**Debye temperature and Poisson's ratio of crystals that contain zinc**

The table lists the Debye temperature and Poisson's ratio of 15 crystals that contain zinc, calculated with PBEsol+D3 in SIESTA 5.4.2.

| crystal | elastic Debye temperature (K) | Poisson's ratio |
|---|---|---|
| ZnIn2O4 (spinel) | 426 | 0.330 |
| Zn4S3O (P-43m) | 356 | 0.354 |
| CdZnS2 (P3m1) | 270 | 0.363 |
| ZnO (wurtzite) | 401 | 0.384 |
| Zn2TeSe (Pmn2_1) | 217 | 0.344 |
| LiZnN (half-Heusler) | 620 | 0.193 |
| ZnS (zinc blende) | 379 | 0.327 |
| ZnCdTe2 (P3m1) | 178 | 0.357 |
| ZnIn2SnO6 (R3) | 430 | 0.332 |
| Zn4TeSe3 (P-43m) | 235 | 0.353 |
| ZnO (zinc blende) | 264 | 0.434 |
| ZnO (P4_2/mnm) | 331 | 0.406 |
| LiZnP (half-Heusler) | 501 | 0.197 |
| ZnO (rock salt) | 555 | 0.311 |
| ZnGa2O4 (spinel) | 555 | 0.317 |

ZnO (zinc blende) has the highest Poisson's ratio (0.434), while LiZnN has the lowest Poisson's ratio (0.193). The Poisson's ratio and the Debye temperature broadly run in opposite directions: crystals with a higher Poisson's ratio generally have a lower Debye temperature.

For ZnO (wurtzite) and Zn2TeSe the order is different: ZnO (wurtzite) has the higher Poisson's ratio (0.384 versus 0.344), while its Debye temperature (401 K) is higher than that of Zn2TeSe (217 K). Zn4S3O (0.354) and ZnCdTe2 (0.357) differ little in Poisson's ratio. Their Debye temperature, however, is 356 K and 178 K respectively.